## Table of mean nearest-neighbour distance, maximum zone-centre phonon frequency without LO shift and minimum optical phonon frequency for crystals of space group Cm

In the following table, 12 crystals of space group Cm are compared by their mean nearest-neighbour distance, maximum zone-centre phonon frequency without LO shift and minimum optical phonon frequency, as calculated with PET-OMat-S in UPET 0.3.1.

```
crystal       mean nearest-neighbour distance (Å)  max. phonon at Γ, no LO shift (cm⁻¹)  min. optical phonon at Γ (cm⁻¹)
Al3In2Sb3As2                                 2.62                                 318.7                            38.66
SiGe4Sn5                                     2.58                                 339.0                            40.65
Al3NiCu3                                     2.50                                 370.7                           102.58
NaGaHg2Se3S                                  2.49                                 311.7                            16.94
AlGaIn2AsP3                                  2.45                                 409.4                            48.66
Al5As3P2                                     2.42                                 416.6                            83.50
ZrHf5CN5                                     2.25                                 613.0                            97.83
Hf2Ti3B2C3                                   2.21                                 653.0                           153.60
Sc2Al3InN6                                   2.08                                 718.7                           100.92
Y2In3BN6                                     2.00                                1167.9                          −436.73
Zr2SiC3                                      1.88                                 996.8                           165.72
AlB3AsN3                                     1.59                                1359.6                           145.29
```

Values of the mean nearest-neighbour distance extend from 2.62 Å in the case of Al3In2Sb3As2 to 1.59 Å in the case of AlB3AsN3. Crystals with a larger mean nearest-neighbour distance generally have a lower maximum zone-centre phonon frequency without LO shift. The tendency does not hold for SiGe4Sn5 and NaGaHg2Se3S: SiGe4Sn5 has the larger mean nearest-neighbour distance of the two, 2.58 Å against 2.49 Å, but its maximum zone-centre phonon frequency without LO shift, 339.0 cm⁻¹, is higher than that of NaGaHg2Se3S, 311.7 cm⁻¹.

Negative entries in the phonon frequency table represent imaginary frequencies. Such frequencies show that the structure is unstable in the form given.